**Table of density of states near the Fermi level and Fermi velocity for crystals that contain oxygen**

Here we collect calculated density of states near the Fermi level and Fermi velocity for 9 crystals that contain oxygen. The calculations used PBE+D3(BJ) and were run in GPAW 26.7.0.

| crystal | DOS within 0.2 eV of the Fermi level (states/eV per atom) | mean Fermi velocity (×10⁵ m/s) |
|---|---|---|
| VBrClO (Imm2) | 0.361 | 1.38 |
| InAuO2 (P3m1) | 0.515 | 1.11 |
| AlInO2 (P4/mmm) | 0.244 | 3.28 |
| InAuO2 (P4mm) | 0.599 | 2.22 |
| CuO (wurtzite) | 1.166 | 2.21 |
| AuO2 (fluorite) | 0.874 | 3.09 |
| MgCuO2 (P4mm) | 0.176 | 6.49 |
| VO2 (CdI2 type) | 0.556 | 1.37 |
| CoO2 (CdI2 type) | 0.823 | 1.52 |

The Fermi velocity is highest for MgCuO2 (6.49 ×10⁵ m/s) and lowest for InAuO2 (P3m1) (1.11 ×10⁵ m/s). In this table there is no clear relation between the density of states near the Fermi level and the Fermi velocity.